Below are 7 crystals that contain oxygen, each with its volume per atom and density as calculated with PBEsol0 in VASP.

| crystal | structure | volume per atom (Å³) | density (g/cm³) |
|---|---|---|---|
| Ag2O | antifluorite | 15.0 | 8.6 |
| ZnO | rock salt | 9.5 | 7.1 |
| Mg2CdO3 | I4/mmm | 10.6 | 5.4 |
| MgZnO2 | P4/mmm | 9.3 | 5.4 |
| Mg2ZnO3 | I4/mmm | 9.2 | 4.9 |
| MgO | rock salt | 9.1 | 3.7 |
| Li2O | antifluorite | 7.8 | 2.1 |

Where the density is higher, the volume per atom is mostly larger too. The tendency does not hold between ZnO and Mg2CdO3: the density is 7.1 g/cm³ for ZnO and 5.4 g/cm³ for Mg2CdO3, but the volume per atom is 9.5 Å³ for ZnO and 10.6 Å³ for Mg2CdO3, so ZnO has the smaller volume per atom. Mean atomic mass in u, divided by volume per atom in Å³ and multiplied by 1.6605, gives the density in g/cm³. The volume per atom ranges from 7.8 Å³ for Li2O to 15.0 Å³ for Ag2O.